We ran PET-OMat-S calculations in UPET on 15 crystals of space group I4/mmm that contain palladium, and what you see in the table are the resulting density and mean nearest-neighbour distance. The mean atomic mass isn't something we calculated. It follows directly from the formula.

| crystal | density (g/cm³) | mean atomic mass (u) | mean nearest-neighbour distance (Å) |
|---|---|---|---|
| YPd2B2C | 7.267 | 56 | 1.931 |
| Mn2Fe2Co10NiPd | 8.923 | 61 | 2.495 |
| Mn2CoNi12Pd | 8.947 | 61 | 2.494 |
| Mn2FeCoNi10Pd2 | 9.017 | 64 | 2.491 |
| Co2Pd | 9.969 | 75 | 2.494 |
| AlCuPd2 | 9.040 | 76 | 2.644 |
| Fe2Pd3 | 9.899 | 86 | 2.606 |
| Na2PdI6 | 4.479 | 102 | 2.965 |
| Au2Pd10SeS | 11.451 | 112 | 2.580 |
| Rb2HgPdI6 | 4.713 | 124 | 2.994 |
| AuPd3 | 13.454 | 129 | 2.818 |
| LuPd2 | 11.658 | 129 | 2.886 |
| Pd5Pt3 | 15.115 | 140 | 2.789 |
| Hf2Pd | 13.119 | 154 | 2.892 |
| PdBi2 | 11.298 | 175 | 2.993 |

For mean nearest-neighbour distance, the two ends are Rb2HgPdI6 at 2.994 Å and YPd2B2C at 1.931 Å. Now compare mean nearest-neighbour distance with mean atomic mass: crystals with a larger mean nearest-neighbour distance mostly have a higher mean atomic mass too. Not every crystal fits, though. Na2PdI6 has a mean nearest-neighbour distance of 2.965 Å against 2.789 Å for Pd5Pt3, but its mean atomic mass, at 102 u, is lower than the 140 u of Pd5Pt3. There is another exception in Rb2HgPdI6 and Hf2Pd. Of the two, Rb2HgPdI6 has the larger mean nearest-neighbour distance, 2.994 Å against 2.892 Å, yet its mean atomic mass is lower than that of Hf2Pd: 124 u compared with 154 u. For Rb2HgPdI6 and PdBi2 the mean nearest-neighbour distance hardly differs (2.994 Å and 2.993 Å), while the mean atomic mass clearly does (124 u and 175 u).

These calculations do not settle whether the crystals can be made. Some of them have only ever existed on paper.